**Crystals of space group I-42m: minimum optical phonon frequency, volume per atom and c-axis lattice thermal conductivity at 300 K**

For 7 crystals of space group I-42m, the minimum optical phonon frequency, volume per atom and c-axis lattice thermal conductivity at 300 K given here were calculated with PBEsol, using VASP.

| crystal | min. optical phonon at Γ (cm⁻¹) | volume per atom (Å³) | c-axis lattice thermal conductivity at 300 K (W/(m K)) |
|---|---|---|---|
| GaAl3N4 | 256.4 | 10.7 | 92.14 |
| Al4As3N | 108.6 | 18.9 | 24.19 |
| Al3InP4 | 101.9 | 21.5 | 22.87 |
| MgAl2Se4 | 85.4 | 24.7 | 5.17 |
| Al3InAs4 | 73.5 | 24.1 | 18.96 |
| MgZn3Se4 | 68.3 | 23.3 | 11.84 |
| Al3InSb4 | 52.3 | 30.5 | 15.14 |

A tendency can be seen for the volume per atom to be smaller in those crystals whose minimum optical phonon frequency is higher. One departure from this pattern concerns MgAl2Se4 and MgZn3Se4. The minimum optical phonon frequency of MgAl2Se4 is higher (85.4 cm⁻¹ against 68.3 cm⁻¹), while its volume per atom is larger (24.7 Å³ against 23.3 Å³). With 256.4 cm⁻¹, GaAl3N4 shows the highest minimum optical phonon frequency of the set, while Al3InSb4, with 52.3 cm⁻¹, shows the lowest. In the series Al3InP4 101.9 cm⁻¹, Al3InAs4 73.5 cm⁻¹, Al3InSb4 52.3 cm⁻¹, in which one element is replaced by the next member of its group, the minimum optical phonon frequency decreases at every step.